# Shear modulus, mean nearest-neighbour distance and elastic constant C33 of crystals that contain silver

Here we compare shear modulus, mean nearest-neighbour distance and elastic constant C33 for 10 crystals that contain silver. The values come from calculations with SevenNet-l3i5, run in SevenNet 0.13.0.

| crystal | structure | shear modulus (GPa) | mean nearest-neighbour distance (Å) | C33 (GPa) |
|---|---|---|---|---|
| AlCoAgPt | P4mm | 38.07 | 2.57 | 222.4 |
| Al6CoCu2Ag | P3m1 | 34.07 | 2.45 | 141.3 |
| AgBiTeO | P4/nmm | 19.90 | 2.66 | 83.9 |
| AlAgAu | R3m | 17.96 | 2.66 | 198.6 |
| Ag3Bi2SbTe6 | P-3m1 | 16.98 | 3.06 | 61.6 |
| Li4CuAgSb2 | R3m | 12.62 | 2.78 | 81.0 |
| Li2Zn2AgAu | P-6m2 | 11.94 | 2.61 | 106.2 |
| Li3AgH4F8 | R-3m | 11.94 | 1.41 | 115.4 |
| LiTlAg2 | I4/mmm | 11.80 | 2.99 | 66.7 |
| TaCuAg2Te4 | P-42m | 8.32 | 2.66 | 30.5 |

Of all the crystals here, AlCoAgPt has the highest shear modulus. Its value is 38.07 GPa. The lowest shear modulus is that of TaCuAg2Te4, 8.32 GPa. Crystals with a higher elastic constant C33 mostly have a higher shear modulus as well. The trend is not strict. Li2Zn2AgAu goes against this. Its elastic constant C33 is higher than that of Ag3Bi2SbTe6, 106.2 GPa against 61.6 GPa. Yet its shear modulus is lower: 11.94 GPa against 16.98 GPa. A mean shear modulus of 30.03 GPa holds for the 3 crystals that contain aluminium. The remaining crystals average 13.36 GPa. Whether each crystal can be made is a separate question. Calculations like these leave it open. Some of the crystals exist only on paper.